### Table of mean nearest-neighbour distance and density for crystals of space group Cmmm that contain oxygen

For 13 crystals of space group Cmmm that contain oxygen, I calculated the mean nearest-neighbour distance and density with PET-OMat-S in UPET. The results are in the table below. The mean atomic mass in the table is not a result of the calculations. It follows directly from the formula.

```
crystal     mean nearest-neighbour distance (Å)  density (g/cm³)  mean atomic mass (u)
TiSi3O8                                  1.8035             4.14                  21.7
TiMnO4                                   1.9320             4.52                  27.8
NbCoO4                                   1.9535             5.60                  36.0
VIr3O8                                   1.9674             9.64                  63.0
Ta2VO6                                   1.9811             7.84                  56.5
GeSn3O8                                  1.9975             6.48                  46.4
HfTiO4                                   2.0035             6.88                  48.4
TiTaO4                                   2.0175             7.07                  48.8
ZrHfO4                                   2.1006             7.17                  55.6
Hf3TiO8                                  2.1493             9.35                  59.3
La2YTaO7                                 2.1637             6.65                  60.0
ZrHf3O8                                  2.1965             9.54                  62.9
HfNb2Pb3O9                               2.2176             8.90                  75.3
```

At 2.2176 Å, the mean nearest-neighbour distance of HfNb2Pb3O9 is the largest in the table. That of TiSi3O8, at 1.8035 Å, is the smallest. The mean atomic mass and the mean nearest-neighbour distance tend to rise together: crystals with a higher mean atomic mass mostly show a larger mean nearest-neighbour distance. This does not hold for VIr3O8 and ZrHfO4. The mean atomic mass of VIr3O8 is higher, at 63.0 u against 55.6 u, but its mean nearest-neighbour distance is smaller, at 1.9674 Å against 2.1006 Å.